**Computed distance to the site's neighbours, density of states near the Fermi level and change in volume per atom across point defects in crystals that contain molybdenum**

All values below come from PBE calculations in the unnamed plane-wave code and give the distance to the site's neighbours, density of states near the Fermi level and change in volume per atom of 15 point defects in crystals that contain molybdenum.

```
crystal      crystal structure                                                               defect  mean distance to neighbours (Å)  DOS within 0.4 eV of the Fermi level (states/eV per atom)  change in volume (%)
Mo3B                      Cmcm                                            O-doped, cell of 24 atoms                             2.50                                                       0.67                 0.939
WMo4                      C2/m                                                             3.57% Ta                             2.77                                                       0.59                 0.384
WMoN2                     Pmm2                                            V-doped, cell of 32 atoms                             2.16                                                       0.54                −1.044
W2MoN3                     R32                                                             12.5% Ta                             2.19                                                       0.54                 0.506
TaMoC2                   P-6m2                                                               25% Nb                             2.28                                                       0.51                 0.018
Ti3Al2Mo3C4               P3m1                                           Nb-doped, cell of 48 atoms                             2.16                                                       0.42                 0.434
TaMoCN                    P3m1                                                                25% O                             2.32                                                       0.40                 0.942
TiAl10Mo                   R-3                                           Ge-doped, cell of 48 atoms                             2.84                                                       0.38                 0.023
Zr2NbMoC4                 C2/m                                            B-doped, cell of 32 atoms                             2.31                                                       0.36                 0.540
Ta3Mo3N4                  P4mm                                                                25% O                             2.23                                                       0.35                 0.504
MoSiC2                    P3m1                                                               25% Nb                             2.12                                                       0.32                 1.355
NbMo3C2N2                 P3m1  P-doped, +1.2% biaxial strain in the (0001) plane, cell of 32 atoms                             2.36                                                       0.30                 1.434
MoSiGe                  Pmn2_1                                                               25% Al                             2.75                                                       0.26                −0.119
WMoSi3Ge                  Amm2                                           Al-doped, cell of 36 atoms                             2.66                                                       0.18                −0.089
ReMoO6                    P4mm                                           Ta-doped, cell of 32 atoms                             1.99                                                       0.16                 1.767
```

The density of states near the Fermi level is highest for O-doped Mo3B, at 0.67 states/eV per atom, and lowest for Ta-doped ReMoO6, at 0.16 states/eV per atom. In this set, changes in volume per atom do not follow densities of states near the Fermi level in any clear way. The mean density of states near the Fermi level is 0.25 states/eV per atom for the 3 crystals that contain silicon and 0.43 states/eV per atom for all others.